Calculated values of the formation energy, net spin moment per atom and volume per atom for 6 crystals of three elements are collected in the table. The calculations used PBE in VASP. Unlike the other columns, the mean atomic mass is not calculated but taken from the formula. Usually, calculations with PBE overestimate volumes slightly, and the densities end up slightly too low.

```
crystal	structure	formation energy (eV/atom)	mean atomic mass (u)	net moment per atom (μB)	volume per atom (Å³)
VCoP	Pnma	-0.85	46.95	0.1	11.4
BaCo9P5	P6_3/mmc	-0.63	54.84	0.0	12.9
MnPbO2	R-3m	-1.14	73.53	1.0	14.1
BaFe3Pb6	Cmcm	0.11	154.81	0.7	26.6
MnCu7Sb4	Amm2	0.02	82.23	0.3	16.8
LuCo4B4	P4_2/nmc	-0.53	50.44	0.0	9.5
```

Splitting the table, the 3 crystals that contain cobalt give a mean net spin moment per atom of 0.0 μB and the remaining ones 0.7 μB. In most cases, a crystal with a larger volume per atom also has a larger net spin moment per atom. Compare BaCo9P5 with VCoP. The volume per atom of BaCo9P5 is larger (12.9 Å³ against 11.4 Å³), while its net spin moment per atom is smaller (0.0 μB against 0.1 μB).